### Table of minimum optical phonon frequency and Debye temperature: crystals of four elements

Below are minimum optical phonon frequency and Debye temperature for 10 crystals of four elements. The values come from AM05 calculations run in SIESTA 5.4.2.

\begin{tabular}{lrr}
\hline
crystal & min. optical phonon at Γ (cm⁻¹) & elastic Debye temperature (K) \\
\hline
K2TaSbO6 (Fm-3m) & 131.0 & 625 \\
BaSr2Nb3O9 (P-3m1) & 92.7 & 554 \\
Mg2SiSnO6 (Cm) & 66.0 & 463 \\
AlIn2Cu3O6 (C2/m) & 74.1 & 381 \\
MgZr2As3Cl (P4/mmm) & 44.4 & 355 \\
Ta2SbPS2 (Cm) & 63.3 & 273 \\
RbMg4As2P (P4/mmm) & 34.3 & 254 \\
Zn2CdHgS4 (Cm) & 25.1 & 242 \\
AlGaIn2Sb4 (P-42m) & 41.7 & 223 \\
Mg3HgSe2S2 (Cmm2) & 39.7 & 217 \\
\hline
\end{tabular}

Sorting by minimum optical phonon frequency brings out a trend. A higher minimum optical phonon frequency generally means a higher Debye temperature. The tendency does not always hold. For AlGaIn2Sb4, the minimum optical phonon frequency is higher than for RbMg4As2P (41.7 cm⁻¹ against 34.3 cm⁻¹), and still its Debye temperature is lower (223 K against 254 K). The same break shows for Mg3HgSe2S2 against Zn2CdHgS4. With the higher minimum optical phonon frequency, 39.7 cm⁻¹ against 25.1 cm⁻¹, Mg3HgSe2S2 still has a Debye temperature that is lower, 217 K against 242 K. K2TaSbO6 has the highest Debye temperature in the table, 625 K. Mg3HgSe2S2 has the lowest, 217 K.